Using VASP with PBE, I calculated the minimum direct gap and mean nearest-neighbour distance of 18 crystals that contain germanium, and these are the values.

```
crystal            minimum direct gap (eV)  mean nearest-neighbour distance (Å)
GeSn2Te3 (P-3m1)                     0.145                                3.115
Ge2TeSe (R-3m)                       0.290                                2.889
K2Ag2GeSe4 (Fddd)                    1.113                                2.656
SiGe2 (C2/m)                         0.756                                2.407
Si5Ge (Imm2)                         1.056                                2.374
Si7Ge (Cmm2)                         0.405                                2.368
Sr2ZrGeO6 (Fm-3m)                    4.177                                2.118
Hf5GeN8 (R-3m)                       0.774                                2.094
MgGeN2 (Pna2_1)                      2.635                                1.929
Si5GeC6 (P31m)                       2.380                                1.901
HfGe5N8 (I-4)                        1.247                                1.873
TiGeO3 (Amm2)                        2.357                                1.860
ZrSi2GeO8 (Pm)                       1.548                                1.855
Ge3N4 (P31c)                         2.024                                1.850
SiGeO4 (Pnc2)                        2.931                                1.798
HfGeO4 (P2_1)                        4.485                                1.782
GeO2 (P4_32_12)                      3.250                                1.765
Si2GeSn3O12 (P2)                     1.928                                1.753
```

The mean nearest-neighbour distance and the minimum direct gap tend to run against each other: a larger mean nearest-neighbour distance mostly comes with a smaller minimum direct gap. This does not hold for Sr2ZrGeO6 and Si2GeSn3O12. With 2.118 Å against 1.753 Å, Sr2ZrGeO6 has the larger mean nearest-neighbour distance, yet its minimum direct gap is larger: 4.177 eV against 1.928 eV. With a mean nearest-neighbour distance of 2.118 Å for Sr2ZrGeO6 and 2.094 Å for Hf5GeN8, the two are close, yet the minimum direct gap differs clearly: 4.177 eV against 0.774 eV.